**Band gap on the k-point mesh and net spin moment per atom of crystals that contain nickel**

This table covers 11 crystals that contain nickel. Listed are band gap on the k-point mesh and net spin moment per atom, calculated at the r2SCAN level with VASP. Geometries come from an earlier relaxation with PBE+U. Zero stands for any gap under 0.1 eV. Mean atomic mass is taken from the formula and is not an output of the calculations.

| crystal | gap on the k-point mesh (eV) | mean atomic mass (u) | net moment per atom (μB) |
|---|---|---|---|
| Ga2In2Ni2O9 (Pbam) | 0.0 | 42.03 | 0.133 |
| SrNi2B2O6 (I4/mcm) | 0.1 | 29.33 | 0.000 |
| Ni3TeO6 (R3) | 1.5 | 39.97 | 0.200 |
| Ba2NiSeO6 (Fm-3m) | 0.5 | 50.83 | 0.000 |
| Ni3P2O8 (P2_1/c) | 2.6 | 28.16 | 0.000 |
| Ni2AsO5 (I4_1/amd) | 0.0 | 34.04 | 0.375 |
| Ca3MnNiO6 (R-3c) | 2.2 | 29.99 | 0.091 |
| Ba4Ni6SO16 (Fmm2) | 0.9 | 44.06 | 0.000 |
| NaBe3NiF9 (P-6c2) | 3.6 | 19.98 | 0.143 |
| Ba3MnNiO6 (C2/c) | 0.7 | 56.51 | 0.454 |
| Rb2KNi3F9 (P4/mmm) | 2.5 | 37.14 | 0.134 |

Across these crystals, net spin moment per atom and mean atomic mass vary without a clear connection.